**Density, formation energy and mean nearest-neighbour distance of crystals of space group Fm-3m**

The table below covers 18 crystals of space group Fm-3m and gives the density, formation energy and mean nearest-neighbour distance of each. PBEsol calculations in VASP supply every value.

```
crystal     density (g/cm³)  formation energy (eV/atom)  mean nearest-neighbour distance (Å)
K2GaInCl6               2.7                       −1.39                                2.694
Rb2MnF6                 3.7                       −2.72                                2.080
Rb2DyCuCl6              3.9                       −1.81                                2.706
K2PtI6                  5.1                       −0.95                                2.943
Sr6SnPbO2               5.5                       −1.56                                2.768
Sr2ZrNbO6               5.6                       −3.15                                2.184
Cs2PtI6                 5.7                       −1.04                                2.968
Ba6BiAsN2               6.0                       −0.83                                2.929
CeTl3F6                 6.4                       −2.46                                2.498
Ba2YRuO6                6.5                       −2.56                                2.175
La2TiCuO6               6.8                       −2.81                                2.086
Tl6I3N                  6.9                        0.05                                2.919
Ba2SrIrO6               7.0                       −2.13                                2.183
Ba2ZrTaO6               7.5                       −3.20                                2.212
V3Mo                    7.6                       −0.07                                2.598
ZrRuPb2O6               8.9                       −1.81                                2.148
Co7Ni                   9.4                        0.01                                2.447
KW3                    14.1                        1.76                                2.824
```

Cs2PtI6 has the largest mean nearest-neighbour distance in the table, at 2.968 Å, and Rb2MnF6 has the smallest, at 2.080 Å. As a rule, though not without exceptions, the formation energy is higher where the mean nearest-neighbour distance is larger. Compare Sr6SnPbO2 with Co7Ni: Sr6SnPbO2 has a larger mean nearest-neighbour distance (2.768 Å against 2.447 Å), and still its formation energy is lower (−1.56 eV/atom against 0.01 eV/atom).